The 17 point defects in crystals that contain silicon in the following table are characterised by their change in volume per atom and density of states near the Fermi level, each value being the result of a calculation with r2SCAN in the unnamed plane-wave code.

```
crystal     crystal structure                                           defect  change in volume (%)  DOS within 0.4 eV of the Fermi level (states/eV per atom)
Si4GeC3                  Amm2                       Sn-doped, cell of 32 atoms                   1.0                                                       0.10
Si2Ge3Sn5                 R3m                       In-doped, cell of 30 atoms                  −0.4                                                       0.11
Si2GeC                    R3m                        B-doped, cell of 64 atoms                   0.4                                                       0.14
PtIrSi2                P2_1/m                       Sb-doped, cell of 32 atoms                   2.1                                                       0.16
W2MoSi4Ge2               Imm2                       As-doped, cell of 27 atoms                   0.9                                                       0.16
WSiGe                    I4mm                                         11.1% In                   2.4                                                       0.21
CoNi3Si8                 Cmmm                                         6.25% As                   1.9                                                       0.22
PdPtSi2                P2_1/m    25% Ge, −3% biaxial strain in the (010) plane                   1.6                                                       0.22
PtSi                     Pnma                                         6.25% Sn                   2.0                                                       0.23
SiSn9                     R3m                                         11.1% Al                  −3.4                                                       0.25
SiGe2Sn                    Pm                                         16.7% Sb                   4.6                                                       0.25
Pt2Si3               P6_3/mmc                       Fe-doped, cell of 30 atoms                  −1.9                                                       0.27
NiSi2                fluorite                       Re-doped, cell of 48 atoms                   0.4                                                       0.30
ThIrSi3                  I4mm  6.67% Ga, −2% biaxial strain in the (001) plane                   0.5                                                       0.35
HfTi7Si8                   Pm                                         6.25% Al                   0.8                                                       0.38
TiTaSi4                  Amm2                       As-doped, cell of 30 atoms                   1.0                                                       0.42
Ti3NiSi4                   Pm                                         6.25% Ge                   0.5                                                       0.51
```

In this table the change in volume per atom does not follow the density of states near the Fermi level in any evident manner. Of the crystals listed, Ti3NiSi4 with 6.25% Ge has the highest density of states near the Fermi level, 0.51 states/eV per atom, and Sn-doped Si4GeC3 the lowest, at 0.10 states/eV per atom. Among the 3 crystals that contain titanium, the density of states near the Fermi level is 0.44 states/eV per atom on average, while the remaining crystals give a mean of 0.21 states/eV per atom.